# Table of band gap, volume per atom, density and effective electron mass for crystals that contain fluorine

For 9 crystals that contain fluorine I calculated the band gap, volume per atom, density and effective electron mass with PBE, using VASP. The results are in the table below.

| crystal | band gap (eV) | volume per atom (Å³) | density (g/cm³) | electron mass (mₑ) |
|---|---|---|---|---|
| PH4F (P6_3mc) | 5.429 | 16.245 | 0.92 | 0.5 |
| BaSrCa4F12 (C2/m) | 6.815 | 15.524 | 3.64 | 0.5 |
| Cd4CF4 (I4/mmm) | 1.252 | 14.171 | 7.00 | 0.2 |
| ScAuF4 (R-3m) | 0.558 | 14.045 | 6.26 | 0.7 |
| NaZnF3 (cubic perovskite) | 3.192 | 13.363 | 3.61 | 0.5 |
| RbBe2BO3F2 (R32) | 5.936 | 13.178 | 2.80 | 0.6 |
| CaMgF4 (Cmc2_1) | 6.658 | 12.932 | 3.00 | 0.6 |
| Na5LiF6 (P-3m1) | 6.246 | 12.172 | 2.68 | 0.6 |
| LiF (rock salt) | 8.884 | 8.361 | 2.58 | 0.9 |

Of all entries, PH4F has the largest volume per atom, at 16.245 Å³, and LiF has the smallest, at 8.361 Å³. Where the effective electron mass is larger, the volume per atom is usually smaller. PH4F does not fit the trend. Compared with Cd4CF4, its effective electron mass is larger (0.5 mₑ against 0.2 mₑ), while its volume per atom is larger (16.245 Å³ against 14.171 Å³).